The table lists the surface energy and mean nearest-neighbour distance of 10 films with (11-20) faces that contain nickel, calculated with SevenNet-l3i5 in SevenNet.

| crystal | crystal structure | film | surface energy (J/m²) | mean nearest-neighbour distance (Å) |
|---|---|---|---|---|
| NiS(11-20) | R3m | 14.1 Å | 0.32 | 2.2142 |
| Ni2Pt2SiGe(11-20) | P3m1 | 3.9 Å | 1.32 | 2.2992 |
| Ti2Co2NiSi4(11-20) | P3m1 | 7.5 Å | 1.63 | 2.3120 |
| CoNiSi4(11-20) | R-3m | 7.6 Å | 1.42 | 2.3157 |
| CoNi2Si6(11-20) | P-3m1 | 7.6 Å | 1.29 | 2.3176 |
| Fe3Co2Ni(11-20) | P-3m1 | 6.0 Å | 2.86 | 2.3890 |
| FeNi(11-20) | R-3m | 7.6 Å | 1.86 | 2.3910 |
| Ni2Pd(11-20) | CdI2 type | 3.9 Å | 1.96 | 2.4291 |
| Al3Ni(11-20) | R-3m | 5.7 Å | 1.22 | 2.4690 |
| MnNiTe2(11-20) | R-3m | 5.7 Å | 0.62 | 2.6162 |

With 2.6162 Å, MnNiTe2(11-20) shows the largest mean nearest-neighbour distance. NiS(11-20) shows the smallest, with 2.2142 Å. No consistent trend connects the mean nearest-neighbour distance with the surface energy here.